**Data on elastic constant C44 and Debye temperature for crystals of three elements**

The table below holds the elastic constant C44 and Debye temperature of 16 crystals of three elements, obtained from r2SCAN+rVV10 calculations performed in VASP.

| crystal | structure | C44 (GPa) | elastic Debye temperature (K) |
|---|---|---|---|
| BaPbBi2 | P4/mmm | 26 | 141.4 |
| SiGeSn2 | P-4m2 | 49 | 303.5 |
| Y3InO | Pm-3m | 54 | 348.8 |
| MgSnSe2 | P4/mmm | 24 | 297.3 |
| La3InO | Pm-3m | 39 | 272.6 |
| LaHS | P4/nmm | 49 | 366.3 |
| AlTlSe2 | I4/mcm | 16 | 191.8 |
| Al3P2N | P3m1 | 49 | 598.8 |
| Ga3P2N | P3m1 | 54 | 460.5 |
| ZrGeN2 | R-3m | 78 | 572.2 |
| GaIn3Sb4 | P-43m | 30 | 211.6 |
| Ga3AsP2 | P3m1 | 48 | 412.7 |
| LuHS | P4/nmm | 66 | 391.9 |
| GaTlSe2 | I4/mcm | 13 | 171.6 |
| Mg2SeS | P-4m2 | 29 | 305.2 |
| In3As2P | I-4m2 | 40 | 263.4 |

In most cases, the elastic constant C44 is higher where the Debye temperature is higher. Al3P2N departs from this trend: its Debye temperature of 598.8 K exceeds the 391.9 K of LuHS, yet its elastic constant C44 of 49 GPa is lower than the 66 GPa of LuHS. ZrGeN2 has the highest elastic constant C44 in the table at 78 GPa, while GaTlSe2 has the lowest at 13 GPa.